Listed here are 7 crystals of four elements together with their density and band gap, which were computed with PBE using VASP.

```
crystal	structure	density (g/cm³)	band gap (eV)
BaTiSi3O9	P-6c2	3.544	3.1
Sr2CaMoO6	Fm-3m	4.689	2.0
TiMoSeS	P3m1	6.711	0.0
YInB2N4	Pmm2	5.121	0.0
Zr2TiGeO8	Pmmm	5.104	1.5
ScTi2TlS6	Pmm2	3.985	0.4
ZrHfTiN3	P3m1	8.906	0.0
```

The band gap and the density tend to move in opposite directions: where the band gap is larger, the density is mostly lower. Sr2CaMoO6 and ScTi2TlS6 go against this: Sr2CaMoO6 has the larger band gap of the two (2.0 eV against 0.4 eV), yet its density is higher (4.689 g/cm³ against 3.985 g/cm³). Taken separately, the 3 crystals that contain oxygen average 2.2 eV in band gap, and the rest average 0.1 eV.